# Comparing crystals that contain silver by mean nearest-neighbour distance and density

Below you will find 11 crystals that contain silver. Their mean nearest-neighbour distance and density were calculated with r2SCAN+SOC, and the unnamed code was the program used.

```
crystal              mean nearest-neighbour distance (Å)  density (g/cm³)
Ag3Pt (Cu3Au type)                                  2.86            12.97
In5Ag (P4/mmm)                                      3.14             7.77
AgPd (Pmmn)                                         2.78            11.10
MgAg3 (P6_3/mmc)                                    2.91             8.28
Sc3AgAs2Se2 (P-4m2)                                 2.61             4.10
Al7Ag (Fm-3m)                                       2.84             3.82
TaAg2Pt2 (Cm)                                       2.74            16.14
TlAgTe (Pnma)                                       2.99             8.58
CuAg (Pmmn)                                         2.66             9.78
InAg6Sn (P-6m2)                                     2.94             9.84
CuAg2Sn3 (R-3c)                                     2.73             8.13
```

In this set of crystals, the density does not tell us much about the mean nearest-neighbour distance. The two show no clear connection. Looking down the column, TaAg2Pt2 has the highest density in the table (16.14 g/cm³), while Al7Ag has the lowest (3.82 g/cm³).